### Calculated elastic constant C11, shear modulus and lattice parameter a for crystals with the antifluorite structure

Below you will find 6 crystals with the antifluorite structure with their elastic constant C11, shear modulus and lattice parameter a, all of them computed with r2SCAN in the unnamed code.

| crystal | C11 (GPa) | shear modulus (GPa) | a (Å) |
|---|---|---|---|
| Co2P | 472 | 121.56 | 5.106 |
| In2Pt | 146 | 31.32 | 6.404 |
| Mg2Ge | 124 | 49.58 | 6.367 |
| Ga2Au | 100 | 18.43 | 6.102 |
| Ca2Ge | 87 | 26.97 | 7.172 |
| K2O | 67 | 14.81 | 6.364 |

Of all the crystals here, Co2P has the highest elastic constant C11 (472 GPa), while K2O has the lowest (67 GPa). As a rule, a higher shear modulus goes with a higher elastic constant C11 in this table, with some exceptions. Compare Mg2Ge and In2Pt: the shear modulus is higher for Mg2Ge (49.58 GPa, against 31.32 GPa), but the elastic constant C11 is lower (124 GPa, against 146 GPa).